**Crystals that contain oxygen: effective electron mass and band gap**

Values of effective electron mass and band gap for 9 crystals that contain oxygen are given below. They were calculated with the unnamed plane-wave code at the PBEsol level.

<table>
<tr><th>crystal</th><th>electron mass (mₑ)</th><th>band gap (eV)</th></tr>
<tr><td>Cd4SiSnO8 (F-43m)</td><td>0.20</td><td>0.584</td></tr>
<tr><td>HfPbBi2O6 (Pmm2)</td><td>0.59</td><td>0.770</td></tr>
<tr><td>Ba2SrSn3O9 (P4/mmm)</td><td>0.17</td><td>1.001</td></tr>
<tr><td>AlGaCu2O4 (R-3m)</td><td>0.55</td><td>1.342</td></tr>
<tr><td>KNa2AuO2 (I4mm)</td><td>1.01</td><td>2.011</td></tr>
<tr><td>Sc2GaInSiO8 (Cm)</td><td>0.47</td><td>2.928</td></tr>
<tr><td>HfSiGe4Sn2O16 (P1)</td><td>0.58</td><td>3.035</td></tr>
<tr><td>Mg4ZrGeO8 (I-4)</td><td>0.39</td><td>3.142</td></tr>
<tr><td>LaLuGa2O6 (I-42m)</td><td>0.51</td><td>3.838</td></tr>
</table>

Of all crystals listed, KNa2AuO2 has the largest effective electron mass (1.01 mₑ) and Ba2SrSn3O9 the smallest (0.17 mₑ). The effective electron mass does not follow the band gap in any clear way in these data. The mean effective electron mass is 0.32 mₑ for crystals that contain tin, of which there are 3. For the rest it is 0.59 mₑ.